## Formation energy, mean nearest-neighbour distance and density of states near the Fermi level of crystals of space group Immm that contain boron

For 8 crystals of space group Immm that contain boron, the formation energy, mean nearest-neighbour distance and density of states near the Fermi level were calculated with r2SCAN in the unnamed code and collected in the table below. The mean atomic mass in the table was not a result of the calculations but followed from the formula.

| crystal | formation energy (eV/atom) | mean nearest-neighbour distance (Å) | mean atomic mass (u) | DOS within 0.2 eV of the Fermi level (states/eV per atom) |
|---|---|---|---|---|
| MoB4 | −0.17 | 1.86 | 28 | 0.076 |
| WB4 | −0.12 | 1.87 | 45 | 0.077 |
| Co2MoB4 | −0.35 | 1.93 | 37 | 0.255 |
| YCr2B6 | −0.55 | 1.93 | 29 | 0.413 |
| LaCr2B6 | −0.50 | 1.99 | 34 | 0.422 |
| PdW2B2 | −0.19 | 2.07 | 99 | 0.294 |
| NiW2B2 | −0.46 | 2.09 | 90 | 0.289 |
| CoW2B2 | −0.43 | 2.10 | 90 | 0.464 |

In most pairs of crystals, the one with the larger mean nearest-neighbour distance also had the higher density of states near the Fermi level. An example that did not follow was NiW2B2 against YCr2B6. The mean nearest-neighbour distance was 2.09 Å for NiW2B2 and 1.93 Å for YCr2B6, yet the density of states near the Fermi level of NiW2B2 (0.289 states/eV per atom) was lower than that of YCr2B6 (0.413 states/eV per atom). The largest mean nearest-neighbour distance in the table belonged to CoW2B2 (2.10 Å), the smallest to MoB4 (1.86 Å).